Exercise: minimum direct gap and effective electron mass for a set of crystals that contain oxygen

Consider the following 8 crystals that contain oxygen. Their minimum direct gap and effective electron mass were calculated using VASP 6.6.1 at the vdW-DF-cx level, and the results are given in the table. All geometries were taken from earlier relaxations with r2SCAN. We should add that the mean atomic mass comes from the formula of each crystal rather than from the calculations.

| crystal | mean atomic mass (u) | minimum direct gap (eV) | electron mass (mₑ) |
|---|---|---|---|
| BaSn2PbO6 (P4/mmm) | 67.8 | 1.8 | 0.223 |
| Ca3HfGeO7 (I4mm) | 40.3 | 3.4 | 0.527 |
| SrCa2P2O8 (R-3m) | 27.5 | 5.5 | 1.522 |
| BaCaTi2O6 (Fm-3m) | 36.9 | 1.8 | 0.567 |
| Na2H3CO4F (P2_1/m) | 13.1 | 5.5 | 0.599 |
| LaYAl2O6 (R32) | 37.8 | 4.5 | 1.211 |
| LaYAl2O6 (Imm2) | 37.8 | 4.1 | 0.783 |
| CaAl2SnO6 (R32) | 30.9 | 1.2 | 0.306 |

Crystals with a larger minimum direct gap tend, on the whole, to have a larger effective electron mass as well. Compare Na2H3CO4F with LaYAl2O6 (R32). The minimum direct gap of Na2H3CO4F is larger (5.5 eV against 4.5 eV), while its effective electron mass is smaller (0.599 mₑ against 1.211 mₑ). At one end of the range of effective electron masses stands SrCa2P2O8, with 1.522 mₑ. At the other end is BaSn2PbO6, with 0.223 mₑ.